Computed maximum zone-centre phonon frequency without LO shift, minimum direct gap, volume per atom and minimum optical phonon frequency for a set of crystals of three elements

Below we give the maximum zone-centre phonon frequency without LO shift, minimum direct gap, volume per atom and minimum optical phonon frequency for 10 crystals of three elements, as calculated with r2SCAN in the unnamed code.

```json
[
  {"crystal": "TiSiO4", "structure": "P-6m2", "max. phonon at Γ, no LO shift (cm⁻¹)": 1207.1, "minimum direct gap (eV)": 4.4, "volume per atom (Å³)": 20.428, "min. optical phonon at Γ (cm⁻¹)": -38},
  {"crystal": "Li3TaO4", "structure": "Pmn2_1", "max. phonon at Γ, no LO shift (cm⁻¹)": 847.6, "minimum direct gap (eV)": 6.2, "volume per atom (Å³)": 11.163, "min. optical phonon at Γ (cm⁻¹)": 92},
  {"crystal": "ScAl2N3", "structure": "P3m1", "max. phonon at Γ, no LO shift (cm⁻¹)": 831.4, "minimum direct gap (eV)": 3.3, "volume per atom (Å³)": 11.689, "min. optical phonon at Γ (cm⁻¹)": 78},
  {"crystal": "Si6GeC5", "structure": "P31m", "max. phonon at Γ, no LO shift (cm⁻¹)": 811.8, "minimum direct gap (eV)": 1.9, "volume per atom (Å³)": 11.762, "min. optical phonon at Γ (cm⁻¹)": 192},
  {"crystal": "LaScO3", "structure": "P-6m2", "max. phonon at Γ, no LO shift (cm⁻¹)": 656.0, "minimum direct gap (eV)": 2.4, "volume per atom (Å³)": 18.641, "min. optical phonon at Γ (cm⁻¹)": 104},
  {"crystal": "LaYO3", "structure": "P-6m2", "max. phonon at Γ, no LO shift (cm⁻¹)": 614.4, "minimum direct gap (eV)": 2.6, "volume per atom (Å³)": 20.684, "min. optical phonon at Γ (cm⁻¹)": 95},
  {"crystal": "NaAlS2", "structure": "I-42d", "max. phonon at Γ, no LO shift (cm⁻¹)": 451.3, "minimum direct gap (eV)": 4.4, "volume per atom (Å³)": 22.519, "min. optical phonon at Γ (cm⁻¹)": 100},
  {"crystal": "Cd2HgS3", "structure": "Imm2", "max. phonon at Γ, no LO shift (cm⁻¹)": 287.7, "minimum direct gap (eV)": 0.9, "volume per atom (Å³)": 25.596, "min. optical phonon at Γ (cm⁻¹)": 31},
  {"crystal": "K4PI", "structure": "R-3m", "max. phonon at Γ, no LO shift (cm⁻¹)": 219.5, "minimum direct gap (eV)": 0.4, "volume per atom (Å³)": 44.317, "min. optical phonon at Γ (cm⁻¹)": 43},
  {"crystal": "GaInTe2", "structure": "I222", "max. phonon at Γ, no LO shift (cm⁻¹)": 207.3, "minimum direct gap (eV)": 0.3, "volume per atom (Å³)": 31.026, "min. optical phonon at Γ (cm⁻¹)": -52}
]
```

A higher maximum zone-centre phonon frequency without LO shift mostly goes with a smaller volume per atom in this set. The trend does not hold for TiSiO4 and ScAl2N3. Although the maximum zone-centre phonon frequency without LO shift of TiSiO4 is higher (1207.1 cm⁻¹ against 831.4 cm⁻¹), its volume per atom is larger (20.428 Å³ against 11.689 Å³). The table spans volume per atom values between 11.163 Å³, for Li3TaO4, and 44.317 Å³, for K4PI. In this table, a negative frequency denotes an imaginary mode, and an imaginary mode shows that the structure is not stable in this form.